Point defects in crystals that contain iridium: distance to the site's neighbours, change in volume per atom and density of states near the Fermi level

Listed here are 19 point defects in crystals that contain iridium with their distance to the site's neighbours, change in volume per atom and density of states near the Fermi level, calculated with PBE in VASP 6.6.1.

```
crystal    crystal structure                                            defect  mean distance to neighbours (Å)  change in volume (%)  DOS within 0.4 eV of the Fermi level (states/eV per atom)
TiIrO4                  Cmmm                        Fe-doped, cell of 24 atoms                           1.9165                −2.239                                                      0.441
Ir3RuO8                 Cmmm                        Ta-doped, cell of 24 atoms                           1.9945                 1.677                                                      0.459
Rh3IrO8                 C2/m                        In-doped, cell of 24 atoms                           2.1212                 3.207                                                      0.551
IrRu3O8                 Cmmm                        Bi-doped, cell of 24 atoms                           2.1851                 5.233                                                      0.612
Ir2P            antifluorite                        Co-doped, cell of 24 atoms                           2.3770                −1.099                                                      0.373
PdIrGe                 P-62m                        Si-doped, cell of 27 atoms                           2.5565                −0.619                                                      0.673
PtIrSi2               P2_1/m                                          6.25% Ga                           2.5772                 0.492                                                      0.176
Sc4Ir7Si6              Im-3m                        Ge-doped, cell of 34 atoms                           2.5798                 0.438                                                      0.419
LaIrSi3                 I4mm                                          16.7% Al                           2.6410                 1.783                                                      0.328
NiIrSi2               Pmn2_1                                          12.5% Pt                           2.6555                 1.266                                                      0.209
Ir                       hcp                                          6.25% Mn                           2.7178                −0.930                                                      1.201
Rh2Ir              CdI2 type  25% Ag, −1.6% biaxial strain in the (0001) plane                           2.7254                 0.801                                                      1.353
Al2Ir                 P4/mmm                        Fe-doped, cell of 24 atoms                           2.7287                −0.471                                                      0.368
PdIrSi2                 Pmm2                                          8.33% Ga                           2.7461                 0.495                                                      0.322
Al3Ir               P6_3/mmc                        Mo-doped, cell of 48 atoms                           2.7622                 0.532                                                      0.336
Pt4Ir                   I4/m                                          6.25% Ga                           2.7676                −0.299                                                      1.289
PtIr3                   Cmmm                        Au-doped, cell of 32 atoms                           2.7828                 0.407                                                      1.237
CuIrMo6               P4/mmm                                           8.33% W                           2.7946                 0.183                                                      0.844
LaIn5Ir               P4/mmm                        Hg-doped, cell of 28 atoms                           3.3455                −0.180                                                      0.377
```

The density of states near the Fermi level ranges from 0.176 states/eV per atom for PtIrSi2 with 6.25% Ga to 1.353 states/eV per atom for Rh2Ir with 25% Ag. No clear relation between the density of states near the Fermi level and the change in volume per atom is apparent in these data. The 5 crystals that contain silicon have a mean density of states near the Fermi level of 0.291 states/eV per atom. The others have a mean of 0.722 states/eV per atom.